Calculated maximum zone-centre phonon frequency without LO shift, lattice parameter b and lattice parameter a of crystals of space group Immm that contain nitrogen

The table below lists the maximum zone-centre phonon frequency without LO shift, lattice parameter b and lattice parameter a of 8 crystals of space group Immm that contain nitrogen, calculated with PBEsol in VASP.

```
crystal    max. phonon at Γ, no LO shift (cm⁻¹)  b (Å)  a (Å)
Lu2YN3                                      515  4.753  3.359
Y2ScN3                                      528  4.751  3.343
YSc2In2N5                                   606  4.674  3.288
Sc2BN3                                      708  4.606  2.874
Sc2InN3                                     547  4.539  3.220
Sc2GaN3                                     595  4.467  3.111
Sc2AlN3                                     624  4.419  3.061
HfTi4N5                                     616  4.279  3.021
```

Among these crystals, the highest maximum zone-centre phonon frequency without LO shift belongs to Sc2BN3, at 708 cm⁻¹, and the lowest to Lu2YN3, at 515 cm⁻¹. Where the lattice parameter a is larger, the maximum zone-centre phonon frequency without LO shift is in most cases lower. For YSc2In2N5 and Sc2InN3, the tendency is reversed. Although YSc2In2N5 has the larger lattice parameter a (3.288 Å against 3.220 Å), its maximum zone-centre phonon frequency without LO shift of 606 cm⁻¹ is higher than that of Sc2InN3, 547 cm⁻¹. The 3 crystals that contain yttrium have a mean maximum zone-centre phonon frequency without LO shift of 550 cm⁻¹, while the others average 618 cm⁻¹. For Sc2BN3 708 cm⁻¹, Sc2AlN3 624 cm⁻¹, Sc2GaN3 595 cm⁻¹, Sc2InN3 547 cm⁻¹, which differ only in one element taken down a group, the maximum zone-centre phonon frequency without LO shift drops at each step.